### Minimum direct gap and effective electron mass of crystals of three elements

The table we put together listed the minimum direct gap and effective electron mass of 9 crystals of three elements, all calculated with revTPSS in VASP. We did not relax the structures in these runs. That had been done beforehand with HSE06.

\begin{tabular}{lrrr}
\hline
crystal & structure & minimum direct gap (eV) & electron mass (mₑ) \\
\hline
YCuS2 & R-3m & 2.4 & 0.650 \\
AlCuS2 & R-3m & 2.0 & 0.386 \\
ScCuS2 & R-3m & 2.0 & 0.678 \\
GaCuS2 & R-3m & 1.4 & 0.306 \\
MgGeS3 & R-3 & 1.3 & 0.508 \\
CuInS2 & R-3m & 1.3 & 0.218 \\
Sr2MgSb2 & Cmc2\_1 & 1.2 & 0.290 \\
Ga3Sb2As5 & Imm2 & 1.2 & 0.179 \\
Ag2SiSe3 & Cmc2\_1 & 1.0 & 0.128 \\
\hline
\end{tabular}

Of all the crystals, YCuS2 had the largest minimum direct gap, 2.4 eV, and Ag2SiSe3 had the smallest minimum direct gap, 1.0 eV. As a tendency rather than a strict rule, the crystals with the larger minimum direct gaps also had the larger effective electron masses. One exception was GaCuS2 against MgGeS3. GaCuS2 had the larger minimum direct gap (1.4 eV against 1.3 eV), yet its effective electron mass was smaller, 0.306 mₑ against 0.508 mₑ. The 5 crystals that contain copper had a mean minimum direct gap of 1.8 eV, compared with 1.2 eV for the others.